For 10 films with (11-20) faces I calculated the minimum direct gap, electron affinity and ionisation energy with PBEsol, using Quantum ESPRESSO, and the following table sets out the results.

```json
[
  {"crystal": "Al3As2P(11-20)", "crystal structure": "P3m1", "film": "5.9 Å", "minimum direct gap (eV)": 0.37, "electron affinity (eV)": 5.2, "ionisation energy (eV)": 5.4},
  {"crystal": "InBP2(11-20)", "crystal structure": "–", "film": "7 Å, P at the surface", "minimum direct gap (eV)": 0.75, "electron affinity (eV)": 4.5, "ionisation energy (eV)": 5.0},
  {"crystal": "ScAlIn2N4(11-20)", "crystal structure": "–", "film": "7 Å, Al at the surface", "minimum direct gap (eV)": 1.45, "electron affinity (eV)": 4.2, "ionisation energy (eV)": 5.6},
  {"crystal": "Al2GaSb3(11-20)", "crystal structure": "–", "film": "9 Å, Sb at the surface", "minimum direct gap (eV)": 1.06, "electron affinity (eV)": 4.2, "ionisation energy (eV)": 4.8},
  {"crystal": "Al2Ga3SbAs4(11-20)", "crystal structure": "R3m", "film": "8.2 Å", "minimum direct gap (eV)": 1.19, "electron affinity (eV)": 4.2, "ionisation energy (eV)": 5.0},
  {"crystal": "Ga5In3As2N10(11-20)", "crystal structure": "–", "film": "8 Å, As at the surface", "minimum direct gap (eV)": 1.19, "electron affinity (eV)": 3.9, "ionisation energy (eV)": 5.1},
  {"crystal": "LiNbO3(11-20)", "crystal structure": "R-3", "film": "7.8 Å", "minimum direct gap (eV)": 3.86, "electron affinity (eV)": 3.3, "ionisation energy (eV)": 7.0},
  {"crystal": "Si3Sn(11-20)", "crystal structure": "P3m1", "film": "8.0 Å, H-capped", "minimum direct gap (eV)": 1.87, "electron affinity (eV)": 3.3, "ionisation energy (eV)": 4.8},
  {"crystal": "LiBr(11-20)", "crystal structure": "–", "film": "8 Å, Br at the surface", "minimum direct gap (eV)": 5.04, "electron affinity (eV)": 2.2, "ionisation energy (eV)": 7.2},
  {"crystal": "RbKZn2P2(11-20)", "crystal structure": "–", "film": "8 Å, Rb at the surface", "minimum direct gap (eV)": 1.31, "electron affinity (eV)": 2.1, "ionisation energy (eV)": 3.5}
]
```

If I compare two crystals from the table, the one with the larger minimum direct gap more often than not has the smaller electron affinity. Compare LiNbO3(11-20) and RbKZn2P2(11-20). The minimum direct gap is 3.86 eV for LiNbO3(11-20) and 1.31 eV for RbKZn2P2(11-20), the electron affinity 3.3 eV and 2.1 eV. Here the crystal with the larger minimum direct gap has the larger electron affinity, contrary to the trend. ScAlIn2N4(11-20) and Ga5In3As2N10(11-20) break the tendency too. I get a larger minimum direct gap for ScAlIn2N4(11-20) (1.45 eV, compared with 1.19 eV for Ga5In3As2N10(11-20)), but the electron affinity of ScAlIn2N4(11-20) is larger, at 4.2 eV compared with 3.9 eV. At one end of the range in minimum direct gap stands LiBr(11-20) with 5.04 eV, at the other Al3As2P(11-20) with 0.37 eV. Of the crystals in the table, 3 contain phosphorus. Their mean minimum direct gap is 0.81 eV, against 2.24 eV for the remaining ones.